The table lists the bulk modulus and Debye temperature of 9 crystals of space group Pmn2_1, all calculated with PET-MAD-S 1.6 in UPET 0.3.1.

```
crystal	bulk modulus (GPa)	elastic Debye temperature (K)
ZrHfSi2	134.27	432.07
CdPbSe2	18.76	134.00
IrAsS	151.64	397.28
CsRbBa2I6	12.19	107.37
Ag3Au3Sn2	84.46	139.60
TiWO5	141.74	427.19
IrBiS	128.28	303.97
IrSbS	127.33	347.63
CuAgPdSn	106.45	205.20
```

The bulk modulus ranges from 12.19 GPa for CsRbBa2I6 to 151.64 GPa for IrAsS. In general, the Debye temperature is higher where the bulk modulus is higher, though not in every case. IrAsS and ZrHfSi2 go against the tendency. With 151.64 GPa against 134.27 GPa, the bulk modulus of IrAsS is higher, while its Debye temperature, 397.28 K, is lower than that of ZrHfSi2, 432.07 K.